For 12 crystals of space group R3 that contain phosphorus, the density, formation energy and volume per atom were calculated with MACE-MPA-0, using MACE, and the results are collected in the following table. Unlike the other columns, the mean atomic mass is not calculated but taken from the formula.

```json
[
  {"crystal": "GaIn6P7", "density (g/cm³)": 4.5, "formation energy (eV/atom)": -0.25, "volume per atom (Å³)": 25.8, "mean atomic mass (u)": 69.7},
  {"crystal": "Ag6SbPSe6", "density (g/cm³)": 5.9, "formation energy (eV/atom)": -0.11, "volume per atom (Å³)": 25.5, "mean atomic mass (u)": 91.0},
  {"crystal": "Ga5InAs4P2", "density (g/cm³)": 4.8, "formation energy (eV/atom)": -0.34, "volume per atom (Å³)": 23.7, "mean atomic mass (u)": 68.8},
  {"crystal": "SnBiPS6", "density (g/cm³)": 4.4, "formation energy (eV/atom)": -0.12, "volume per atom (Å³)": 23.0, "mean atomic mass (u)": 61.2},
  {"crystal": "Ag6SbPS6", "density (g/cm³)": 5.2, "formation energy (eV/atom)": -0.12, "volume per atom (Å³)": 22.8, "mean atomic mass (u)": 70.9},
  {"crystal": "Ga2InP3", "density (g/cm³)": 4.2, "formation energy (eV/atom)": -0.34, "volume per atom (Å³)": 22.8, "mean atomic mass (u)": 57.9},
  {"crystal": "Ga8AsP7", "density (g/cm³)": 4.5, "formation energy (eV/atom)": -0.26, "volume per atom (Å³)": 19.8, "mean atomic mass (u)": 53.1},
  {"crystal": "Al8AsP7", "density (g/cm³)": 2.7, "formation energy (eV/atom)": -0.44, "volume per atom (Å³)": 19.6, "mean atomic mass (u)": 31.7},
  {"crystal": "Li16TaNbP8O", "density (g/cm³)": 2.5, "formation energy (eV/atom)": -0.83, "volume per atom (Å³)": 16.0, "mean atomic mass (u)": 24.0},
  {"crystal": "Ni4P3S5", "density (g/cm³)": 4.6, "formation energy (eV/atom)": -0.34, "volume per atom (Å³)": 14.6, "mean atomic mass (u)": 40.7},
  {"crystal": "Ti3Cu2P6TeO24", "density (g/cm³)": 3.3, "formation energy (eV/atom)": -2.32, "volume per atom (Å³)": 13.4, "mean atomic mass (u)": 26.9},
  {"crystal": "Li2BiPO6", "density (g/cm³)": 5.4, "formation energy (eV/atom)": -1.74, "volume per atom (Å³)": 10.8, "mean atomic mass (u)": 35.0}
]
```

Ag6SbPSe6 shows the highest formation energy in the table (-0.11 eV/atom), while the lowest belongs to Ti3Cu2P6TeO24 (-2.32 eV/atom). On the whole, the crystals with the higher formation energy are also those with the higher mean atomic mass. Ga8AsP7 and Ga5InAs4P2 form an exception: with formation energy values of -0.26 eV/atom and -0.34 eV/atom, the mean atomic mass of Ga8AsP7 (53.1 u) is lower than that of Ga5InAs4P2 (68.8 u). The 3 crystals that contain oxygen have a mean formation energy of -1.63 eV/atom, while the others have one of -0.26 eV/atom.